Calculated shear modulus and Poisson's ratio (method SevenNet-l3i5, code SevenNet 0.13.0) are tabulated for 15 crystals that contain carbon. Not all of these crystals are necessarily accessible in practice. Some have so far only been computed.

\begin{tabular}{lrr}
\hline
crystal & shear modulus (GPa) & Poisson's ratio \\
\hline
NbSi7C8 (P3m1) & 101.8 & 0.28 \\
NaLiB2C2 (P-6m2) & 102.1 & 0.21 \\
TaNb2P2C (Cm) & 96.2 & 0.31 \\
Hf5Al2C3 (R-3m) & 73.5 & 0.28 \\
InC (rock salt) & 16.1 & 0.44 \\
Ta2NbC3 (P3) & 77.2 & 0.36 \\
LiAuB2C2 (P-3m1) & 49.1 & 0.31 \\
Si6SnC5 (P31m) & 68.8 & 0.25 \\
ZrTi2C (Cmmm) & 28.3 & 0.36 \\
Ta3NbC4 (Cmmm) & 158.4 & 0.29 \\
TaC (rock salt) & 156.7 & 0.29 \\
Ta3V3C2N (P3) & 83.2 & 0.35 \\
Hf3TiC4 (R-3m) & 174.8 & 0.21 \\
SiC (P3m1) & 46.0 & 0.38 \\
TaGeSnC (P3m1) & 20.0 & 0.40 \\
\hline
\end{tabular}

Across the table, the shear modulus largely falls as the Poisson's ratio rises. The trend does not hold for TaNb2P2C compared with Si6SnC5. With a Poisson's ratio of 0.31 against 0.25, TaNb2P2C still has the higher shear modulus, 96.2 GPa against 68.8 GPa.